All entries in the table come from LDA calculations in VASP and give the band gap and ionisation energy of 14 films that contain aluminium. Crystal structures were taken from earlier r2SCAN relaxations.

| crystal | crystal structure | film | band gap (eV) | ionisation energy (eV) |
|---|---|---|---|---|
| TaAlO4(110) | I4_1md | 9.2 Å | 2.901 | 8.2 |
| Al4GaAsP4(11-20) | R3m | 3.9 Å | 2.084 | 6.1 |
| Al2GaIn2P5(11-20) | R3m | 4.0 Å | 1.961 | 5.9 |
| Al2GaAs3(11-20) | P3m1 | 4.0 Å | 1.786 | 5.7 |
| AlInAs2(100) | Pmn2_1 | 4.2 Å | 1.631 | 5.6 |
| AlGa3InP5(11-20) | R3m | 7.8 Å | 1.238 | 5.6 |
| Al4SbAsP2(11-20) | R3m | 8.1 Å | 0.918 | 5.4 |
| Al3BiSbAs(11-20) | P3m1 | 4.3 Å | 1.486 | 5.3 |
| AlGa3PN3(010) | Cm | 8.3 Å | 1.189 | 5.3 |
| AlGa2As3(110) | Cmc2_1 | 11.8 Å | 1.214 | 5.3 |
| Al2In3As5(11-20) | R3m | 8.4 Å | 1.091 | 5.3 |
| Al4GaSb5(100) | Imm2 | 8.7 Å | 0.716 | 5.0 |
| AlGa2Sb2As(11-20) | P3m1 | 8.5 Å | 0.745 | 5.0 |
| Al2Ga3Sb4As(100) | Imm2 | 8.6 Å | 0.441 | 4.9 |

Values of band gap range from 0.441 eV for Al2Ga3Sb4As(100) to 2.901 eV for TaAlO4(110). Across the table, a larger band gap and a higher ionisation energy generally occur together. Exceptions exist. One is Al3BiSbAs(11-20), whose band gap of 1.486 eV is larger than the 0.918 eV of Al4SbAsP2(11-20), while its ionisation energy of 5.3 eV is lower than the 5.4 eV of Al4SbAsP2(11-20). The mean band gap is 0.861 eV among the 5 crystals that contain antimony and 1.677 eV among the rest.